# Volume per atom and band gap across crystals that contain scandium

For 9 crystals that contain scandium the table gives volume per atom and band gap, each value calculated at the PBE level with the unnamed plane-wave code.

```
crystal      structure  volume per atom (Å³)  band gap (eV)
La2Y2Sc2O9        P3m1                 13.89            2.8
ScF3         ReO3 type                 16.77            6.1
Sc8P3I3           C2/m                 23.79            0.0
Sc2Ni3Ru3C2      P-4m2                 12.60            0.0
Lu3Sc5S          P-62m                 24.11            0.0
Cs2ScCuI6        Fm-3m                 39.87            1.5
GdScSi2           Amm2                 20.33            0.0
ScTiBi2O6         I4/m                 12.84            0.0
LaScAl2O6          R32                 10.52            3.8
```

If you run down the column, Cs2ScCuI6 has the largest volume per atom at 39.87 Å³, and LaScAl2O6 has the smallest at 10.52 Å³. Sorting by volume per atom leaves the band gaps scattered, so for this set there is no clear link between them. If you split the table, the 3 crystals that contain oxygen come to a mean volume per atom of 12.42 Å³, and the rest to 22.91 Å³.